# Results for crystals of space group Cmcm: Debye temperature, Poisson's ratio and effective hole mass

Using VASP 6.6.1 at the PBEsol level, the Debye temperature, Poisson's ratio and effective hole mass were computed for 12 crystals of space group Cmcm, and the table below reports them.

| crystal | elastic Debye temperature (K) | Poisson's ratio | hole mass (mₑ) |
|---|---|---|---|
| AgAuS | 146.5 | 0.349 | 0.120 |
| InI | 140.6 | 0.276 | 0.190 |
| InBr | 144.8 | 0.309 | 0.236 |
| InCl | 150.6 | 0.330 | 0.301 |
| CsAgO | 102.3 | 0.410 | 0.649 |
| Ag2SiO3 | 277.4 | 0.357 | 1.117 |
| LiAgS | 165.4 | 0.354 | 1.181 |
| MgMoO4 | 453.5 | 0.229 | 1.354 |
| MgWO4 | 374.9 | 0.227 | 1.422 |
| VGaO4 | 529.5 | 0.263 | 1.758 |
| VAlO4 | 656.4 | 0.244 | 1.871 |
| Li2SeO4 | 409.7 | 0.297 | 2.304 |

Across the table, crystals with a higher Debye temperature mostly have a larger effective hole mass as well, although the link is not strict. A counterexample appears with AgAuS and CsAgO: with 146.5 K against 102.3 K, AgAuS has the higher Debye temperature, and still its effective hole mass is smaller, at 0.120 mₑ compared with 0.649 mₑ. Another case that does not follow the tendency involves VGaO4 and Li2SeO4. The Debye temperature of VGaO4 is higher (529.5 K against 409.7 K), but its effective hole mass of 1.758 mₑ is smaller than that of Li2SeO4, which is 2.304 mₑ. Averaged over the 7 crystals that contain oxygen, the effective hole mass is 1.496 mₑ. For the rest of the table the mean is 0.406 mₑ. The largest effective hole mass in this set belongs to Li2SeO4 (2.304 mₑ), and the smallest effective hole mass belongs to AgAuS (0.120 mₑ). The effective hole mass drops steadily through the series InCl 0.301 mₑ, InBr 0.236 mₑ, InI 0.190 mₑ, where one element is replaced by the next one down its group.